Computed formation energy, maximum zone-centre phonon frequency without LO shift, density and volume per atom for a set of crystals of space group P3m1 that contain sulfur

We calculate the formation energy, maximum zone-centre phonon frequency without LO shift, density and volume per atom of 10 crystals of space group P3m1 that contain sulfur with PET-OMat-S+D3(BJ), using UPET, and collect the results in the table below.

```
crystal,formation energy (eV/atom),"max. phonon at Γ, no LO shift (cm⁻¹)",density (g/cm³),volume per atom (Å³)
Zn3Pb3Te5S,-0.28,228,5.974,34.461
Ga2In2Se3S,-0.52,284,5.074,26.102
GaIn3S4,-0.61,306,4.513,24.946
GeSn4Se5S5,-0.39,338,5.199,23.478
Al8Te4Se3S,-0.46,449,3.833,26.950
Al3Ga5S8,-0.80,456,3.343,21.297
Al4TeSeS2,-0.64,464,3.258,24.122
Al8Se5S3,-0.74,469,3.154,23.262
Al4SeS3,-0.84,483,2.650,22.173
SiSeS,-0.51,513,3.894,19.774
```

Sort the table by formation energy, and the density mostly increases along with it. Compare Al8Te4Se3S and Ga2In2Se3S: the formation energy is −0.46 eV/atom for Al8Te4Se3S and −0.52 eV/atom for Ga2In2Se3S, while the density is 3.833 g/cm³ and 5.074 g/cm³. So Al8Te4Se3S has the higher formation energy but a lower density. Keep in mind that the calculations say nothing about whether each crystal can actually be made, and some exist only on paper.